Formation energy, bulk modulus and transverse speed of sound for a set of crystals that contain zinc

For each of 8 crystals that contain zinc, the table shows the formation energy, bulk modulus and transverse speed of sound. These figures were computed with r2SCAN+D3(BJ)-ATM, using the unnamed code. Such calculations leave open whether every one of these crystals can be made. Some of them exist only on paper.

```json
[
  {"crystal": "MgZnAl4O8 (F-43m)", "formation energy (eV/atom)": -3.11, "bulk modulus (GPa)": 209.90, "transverse speed of sound (km/s)": 5.1},
  {"crystal": "Zn2SnO4 (spinel)", "formation energy (eV/atom)": -1.64, "bulk modulus (GPa)": 177.49, "transverse speed of sound (km/s)": 2.9},
  {"crystal": "MgZn3Sn2O8 (R-3m)", "formation energy (eV/atom)": -1.86, "bulk modulus (GPa)": 173.03, "transverse speed of sound (km/s)": 3.1},
  {"crystal": "MgZnSnO4 (Imma)", "formation energy (eV/atom)": -2.08, "bulk modulus (GPa)": 168.94, "transverse speed of sound (km/s)": 3.3},
  {"crystal": "Mg3ZnSn2O8 (R-3m)", "formation energy (eV/atom)": -2.30, "bulk modulus (GPa)": 165.00, "transverse speed of sound (km/s)": 3.6},
  {"crystal": "Mg2Zn3CdO6 (P31m)", "formation energy (eV/atom)": -1.98, "bulk modulus (GPa)": 135.22, "transverse speed of sound (km/s)": 2.8},
  {"crystal": "MgZn3Cd2O6 (P31m)", "formation energy (eV/atom)": -1.67, "bulk modulus (GPa)": 129.85, "transverse speed of sound (km/s)": 2.3},
  {"crystal": "Zn2SeS (P-4m2)", "formation energy (eV/atom)": -0.92, "bulk modulus (GPa)": 73.72, "transverse speed of sound (km/s)": 2.6}
]
```

- There is a broad trend in the table. A higher formation energy tends to go with a lower transverse speed of sound, though not in every case.
- Compare Zn2SnO4 with Mg2Zn3CdO6. With -1.64 eV/atom against -1.98 eV/atom, Zn2SnO4 has the higher formation energy. Its transverse speed of sound, however, is higher, at 2.9 km/s against 2.8 km/s.
- At one end of the transverse speed of sound column stands MgZnAl4O8 with 5.1 km/s. At the other end stands MgZn3Cd2O6 with 2.3 km/s.